### Table of outward shift of the neighbours and maximum shift of a host atom for lanthanum vacancies in crystals that contain oxygen

We calculate the outward shift of the neighbours and maximum shift of a host atom of 14 lanthanum vacancies in crystals that contain oxygen with PBEsol in the unnamed code, and the table below gives the results.

| crystal | crystal structure | defect | mean outward shift of neighbours (Å) | max. shift of a host atom (Å) |
|---|---|---|---|---|
| La2Ti2O7 | Fd-3m | La vacancy, cell of 43 atoms | -0.094 | 0.2 |
| La3AlO | Pm-3m | La vacancy, cell of 39 atoms | -0.024 | 0.1 |
| LaTaSi2O8 | I-4m2 | La vacancy, cell of 47 atoms | -0.023 | 0.1 |
| Ba2LaNbO6 | I4/m | La vacancy, cell of 39 atoms | 0.006 | 0.6 |
| LiLa2FeO6 | R-3 | La vacancy, cell of 39 atoms | 0.138 | 0.2 |
| LaTaO4 | C2/c | La vacancy, cell of 23 atoms | 0.156 | 0.3 |
| LaOF | R-3m | La vacancy, cell of 23 atoms | 0.198 | 0.2 |
| LaGaO3 | Imma | La vacancy, cell of 29 atoms | 0.243 | 0.3 |
| La2LuYO6 | Pm | La vacancy (site 1 of 2), cell of 29 atoms | 0.249 | 0.8 |
| La5YO9 | Cm | La vacancy (site 1 of 5), cell of 44 atoms | 0.292 | 1.0 |
| LaScO3 | Pnma | La vacancy, cell of 39 atoms | 0.294 | 0.5 |
| La2O3 | P-3m1 | La vacancy, cell of 29 atoms | 0.333 | 0.9 |
| La3YO6 | P3m1 | La vacancy (site 1 of 3), cell of 39 atoms | 0.365 | 1.2 |
| NaLaZr2O6 | Imm2 | La vacancy, cell of 39 atoms | 0.460 | 0.5 |

- As a tendency, the table pairs a larger outward shift of the neighbours with a larger maximum shift of a host atom.
- The tendency does not hold for the La vacancy in NaLaZr2O6 and the La vacancy in La5YO9. Although the La vacancy in NaLaZr2O6 has the larger outward shift of the neighbours of the two, 0.460 Å against 0.292 Å, its maximum shift of a host atom of 0.5 Å is smaller than the 1.0 Å of the La vacancy in La5YO9.
- Averaged over the 3 crystals that contain yttrium, the outward shift of the neighbours is 0.302 Å, against 0.153 Å for the remaining crystals.
- The La vacancy in La5YO9 and the La vacancy in LaScO3 have nearly the same outward shift of the neighbours (0.292 Å and 0.294 Å), but clearly different values of maximum shift of a host atom: 1.0 Å and 0.5 Å.
- The outward shift of the neighbours ranges from -0.094 Å for the La vacancy in La2Ti2O7 to 0.460 Å for the La vacancy in NaLaZr2O6.